### Computed change in volume per atom and distance to the site's neighbours for point defects in crystals that contain cadmium

Using UPET at the PET-OMat-S level, I obtained the change in volume per atom and distance to the site's neighbours for 18 point defects in crystals that contain cadmium, as tabulated below.

```
crystal,crystal structure,defect,change in volume (%),mean distance to neighbours (Å)
ZnCdO2,P3m1,"Ga-doped, cell of 36 atoms",0.00,1.9245
CdS,zinc blende,"Te-doped, cell of 32 atoms",2.15,2.8020
Cd3Hg2Te3Se2,R3m,11.1% P,-2.26,2.5093
Cd2SeS,P4/mmm,25% As,1.46,2.8483
Cd5Se2S3,R3m,16.7% Sb,1.46,2.7642
Zn2BeCd3S6,P3m1,"Al-doped, cell of 36 atoms",-1.48,2.2860
Zn5CdO6,P3m1,"Cu-doped, cell of 36 atoms",-0.18,2.0043
CdHgTeS,P-4m2,"Cl-doped, cell of 32 atoms",1.96,3.0257
Lu2CdS4,spinel,"In-doped, cell of 28 atoms",-0.17,2.6686
MgCdSn2P4,I-4,"In-doped, cell of 32 atoms",0.26,2.6047
MgZn2CdO4,Pm,6.25% N,0.30,2.0709
CdCu2SiTe4,I-42m,"Bi-doped, cell of 32 atoms",0.50,2.7160
Zn2CdO3,P3m1,"Li-doped, cell of 36 atoms",-0.06,2.0672
MgCd2Te2Se,P3m1,"Bi-doped, cell of 24 atoms",2.68,2.8569
CdCu2GeS4,Pmn2_1,"Te-doped, cell of 32 atoms",2.43,2.6180
BaCd2As2,P-3m1,8.33% Al,-0.55,2.5981
Cd2SnO4,Pbam,"Ge-doped, cell of 28 atoms",-2.30,1.9820
Zn2Cd3Te5,Imm2,10% Cl,1.96,3.0297
```

The distance to the site's neighbours ranges from 1.9245 Å for Ga-doped ZnCdO2 to 3.0297 Å for Zn2Cd3Te5 with 10% Cl. As a rule, though not without exceptions, the crystals with a larger distance to the site's neighbours are also those whose change in volume per atom is larger. An exception is found for Cd3Hg2Te3Se2 with 11.1% P and Ga-doped ZnCdO2: the distance to the site's neighbours of Cd3Hg2Te3Se2 with 11.1% P is larger (2.5093 Å against 1.9245 Å), yet its change in volume per atom is smaller (-2.26 % against 0.00 %). Cd2SeS with 25% As and Te-doped CdCu2GeS4 form a further counterexample. Here Cd2SeS with 25% As has the larger distance to the site's neighbours, 2.8483 Å compared with 2.6180 Å for Te-doped CdCu2GeS4, whereas its change in volume per atom, 1.46 %, is smaller than the 2.43 % found for Te-doped CdCu2GeS4. Averaged over the 5 crystals that contain oxygen, the distance to the site's neighbours is 2.0098 Å. The remaining crystals average 2.7175 Å. A nearly identical distance to the site's neighbours (2.0043 Å for Cu-doped Zn5CdO6, 1.9820 Å for Ge-doped Cd2SnO4) does not imply a similar change in volume per atom: the values are -0.18 % and -2.30 %.